For 9 crystals of space group Cm, the minimum optical phonon frequency and maximum zone-centre phonon frequency without LO shift were calculated with MACE-MPA-0 in MACE. The results are given in the following table. The mean atomic mass is not a calculated result. It follows directly from the chemical formula.

| crystal | min. optical phonon at Γ (cm⁻¹) | max. phonon at Γ, no LO shift (cm⁻¹) | mean atomic mass (u) |
|---|---|---|---|
| YAl2GaN4 | 104 | 690.10 | 34 |
| ScGa3O6 | 79 | 697.21 | 35 |
| HfTiV2O8 | 70 | 832.54 | 38 |
| Ti3NbO8 | 70 | 706.28 | 30 |
| Ga3SbAsP | 68 | 338.02 | 73 |
| LaLu3Y2O9 | 56 | 590.28 | 66 |
| GdGa3O6 | 53 | 677.91 | 46 |
| LaY2Sc3O9 | 36 | 618.14 | 40 |
| Fe3NiP4 | -104 | 301.11 | 44 |

The minimum optical phonon frequency ranges from -104 cm⁻¹ for Fe3NiP4 to 104 cm⁻¹ for YAl2GaN4. In general, crystals with a higher minimum optical phonon frequency also have a higher maximum zone-centre phonon frequency without LO shift, although the relation is not strict. One exception is YAl2GaN4, compared with HfTiV2O8. Although the minimum optical phonon frequency of YAl2GaN4 is higher (104 cm⁻¹ against 70 cm⁻¹), its maximum zone-centre phonon frequency without LO shift (690.10 cm⁻¹) is lower than that of HfTiV2O8 (832.54 cm⁻¹). Negative values in the phonon frequency table should be read as imaginary frequencies. Their presence means that the structure, as given, is not stable.